# A table of mean nearest-neighbour distance, formation energy and band gap for crystals that contain fluorine

This table gathers calculated values of mean nearest-neighbour distance, formation energy and band gap for 8 crystals that contain fluorine. The calculations used PW91 and were run in SIESTA. We list the mean atomic mass for reference. It follows from the formula.

```
crystal,mean nearest-neighbour distance (Å),formation energy (eV/atom),mean atomic mass (u),band gap (eV)
InH2F (P4/mmm),1.97,-0.684,34,0.00
GaH2F (P4/mmm),1.80,-0.736,23,0.00
LiAg5F6 (P-3m1),2.40,-1.398,55,0.00
ScH2F (P4/mmm),1.96,-1.569,16,2.22
Cs3CdPb2F9 (P-3m1),2.54,-2.673,73,3.81
Ba2GePbF12 (C2/m),2.09,-2.978,49,2.59
Rb2ZrF6 (P-3m1),2.23,-3.707,42,6.76
SrF2 (fluorite),2.53,-4.183,42,6.83
```

- The mean nearest-neighbour distance ranges from 1.80 Å for GaH2F to 2.54 Å for Cs3CdPb2F9.
- The mean nearest-neighbour distance and the mean atomic mass broadly rise together: where the mean nearest-neighbour distance is larger, the mean atomic mass is mostly higher.
- Compare SrF2 and Ba2GePbF12: the mean nearest-neighbour distance is larger for SrF2 (2.53 Å against 2.09 Å), while the mean atomic mass of SrF2 is lower (42 u against 49 u).